Calculated formation energy, band gap and volume per atom for crystals that contain chlorine

The formation energy, band gap and volume per atom of 7 crystals that contain chlorine are given in the table. All of them were obtained from calculations with BLYP+D3 in SIESTA. Whether all of these crystals can be made is not something these calculations show. Some of them exist only on paper.

| crystal | formation energy (eV/atom) | band gap (eV) | volume per atom (Å³) |
|---|---|---|---|
| Ca4ClF7 (Pm) | -4.0514 | 6.0 | 15.55 |
| Ba4ClF7 (Pm) | -4.0524 | 5.9 | 21.25 |
| ZnCdCl4 (C2/m) | -1.4713 | 3.6 | 23.08 |
| CdHgCl4 (C2/m) | -1.2662 | 2.5 | 25.00 |
| K2Au2I3Cl3 (Fmm2) | -1.0599 | 0.3 | 37.20 |
| Rb2Au2I3Cl3 (Fmm2) | -1.1530 | 0.3 | 38.01 |
| Cs2Au2I3Cl3 (Fmm2) | -1.2465 | 0.4 | 39.99 |

On the whole, the band gap goes down as the formation energy goes up: where the formation energy is higher, the band gap is mostly smaller. Compare Ca4ClF7 with Ba4ClF7: the formation energy is -4.0514 eV/atom for Ca4ClF7 and -4.0524 eV/atom for Ba4ClF7, so Ca4ClF7 has the higher formation energy. Even so, its band gap of 6.0 eV is larger than the 5.9 eV of Ba4ClF7. Among the 3 crystals that contain iodine, the band gap averages 0.3 eV, while the other crystals average 4.5 eV.